Computed density of states near the Fermi level and Fermi velocity for crystals of three elements

I calculated the density of states near the Fermi level and Fermi velocity of 6 crystals of three elements with rev-vdW-DF2, running VASP, and set out the values in the table below. The crystal structures used here had previously been relaxed with LDA. Unlike the other columns, the mean atomic mass requires no calculation of the kind described here, since it is fixed by the formula.

```
crystal  structure  DOS within 0.2 eV of the Fermi level (states/eV per atom)  mean Fermi velocity (×10⁵ m/s)  mean atomic mass (u)
ZnSiAs2       P3m1                                                      0.207                             4.1                  60.8
SiPbAs2       P3m1                                                      0.351                             6.4                  96.3
CdSiAs2       P3m1                                                      0.355                             4.1                  72.6
LiVS2        P-3m1                                                      0.428                             3.0                  30.5
MnAl2Ni     P4/mmm                                                      0.438                             4.5                  41.9
LiFeS2       P-3m1                                                      0.851                             1.3                  31.7
```

The density of states near the Fermi level ranges from 0.207 states/eV per atom for ZnSiAs2 to 0.851 states/eV per atom for LiFeS2. On the whole, crystals with a higher density of states near the Fermi level have a lower mean atomic mass, although there are exceptions. A counterexample: SiPbAs2 (density of states near the Fermi level 0.351 states/eV per atom, mean atomic mass 96.3 u) and ZnSiAs2 (density of states near the Fermi level 0.207 states/eV per atom, mean atomic mass 60.8 u). The density of states near the Fermi level of SiPbAs2 is higher, yet its mean atomic mass is higher. I have separated the 3 crystals that contain silicon from the rest. Their mean density of states near the Fermi level is 0.304 states/eV per atom, against 0.572 states/eV per atom for the others.